Below are calculated values of the ionisation energy, electron affinity and minimum direct gap for 11 films with (101) faces, obtained with HSE06@PBE in GPAW 26.7.0. The crystal structures had been relaxed beforehand with PBEsol.

```
crystal,crystal structure,film,ionisation energy (eV),electron affinity (eV),minimum direct gap (eV)
GeO2(101),rutile,4.8 Å,10.297,5.019,5.278
In2CdSe4(101),I-42m,15.5 Å,6.279,4.648,1.631
NaGaTe2(101),I4/mcm,13.0 Å,5.320,3.929,1.528
ZnGa2S4(101),–,"9 Å, S at the surface",7.047,3.832,3.216
ZnGa2TeS3(101),–,"9 Å, Te at the surface",5.981,3.575,2.407
InTlSe2(101),I4/mcm,10.4 Å,5.147,3.304,1.881
HfGeO4(101),I4_1/a,8.8 Å,7.532,2.411,5.204
ZrO2(101),P4_2/nmc,11.8 Å,7.996,2.267,5.837
SiO2(101),rutile,6.8 Å,8.476,2.105,6.371
ZrSiO4(101),I4_1/a,12.9 Å,7.168,1.527,5.755
BeO(101),P4_2/mnm,11.6 Å,8.590,1.340,7.252
```

As a rule, though not in every case, the crystals with a higher ionisation energy are also those with a larger minimum direct gap. GeO2(101) and ZrO2(101) go against this tendency: with an ionisation energy of 10.297 eV, GeO2(101) exceeds ZrO2(101) (7.996 eV) in this respect, yet its minimum direct gap, 5.278 eV, is smaller than that of ZrO2(101), 5.837 eV. Across the table, the minimum direct gap ranges from 1.528 eV for NaGaTe2(101) to 7.252 eV for BeO(101).